### Comparing maximum shift of a host atom and defect formation energy across point defects in crystals that contain copper

Each row of the table is one of 9 point defects in crystals that contain copper. The columns hold maximum shift of a host atom and defect formation energy, and these were computed in GPAW with PBEsol.

```
crystal   crystal structure                                               defect  max. shift of a host atom (Å)  defect formation energy (eV)
SrTiCuH6              F-43m                  Ti-on-Sr antisite, cell of 36 atoms                          0.320                          1.32
Al5Cu                 P-3m1                     O interstitial, cell of 25 atoms                          0.183                         -3.61
MgCuBi         half-Heusler                         Bi vacancy, cell of 23 atoms                          0.166                          2.46
SrCuP              P6_3/mmc                   Cu-on-P antisite, cell of 24 atoms                          0.129                          3.16
Cu3Se2              P-42_1m           Cu vacancy (7-fold site), cell of 29 atoms                          0.103                          0.45
CuS                P6_3/mmc     Cu-on-S antisite (5-fold site), cell of 36 atoms                          0.102                          3.09
Al6CuPt2              P-3m1                    Cu interstitial, cell of 37 atoms                          0.084                         -0.36
Cu7Ir                P4/mmm           Cu vacancy (site 3 of 4), cell of 31 atoms                          0.035                          1.55
NiCu7                 Fm-3m  Ni-on-Cu antisite (next to 12 Cu), cell of 32 atoms                          0.011                          0.08
```

The maximum shift of a host atom and the defect formation energy show no clear relation in this table. The highest defect formation energy in this set belongs to the Cu-on-P antisite in SrCuP, and the lowest defect formation energy belongs to the O interstitial in Al5Cu. Their values are 3.16 eV and -3.61 eV. The defects have no charge. When atoms are added or removed, they are exchanged with the pure elements, and the energies are given on that basis.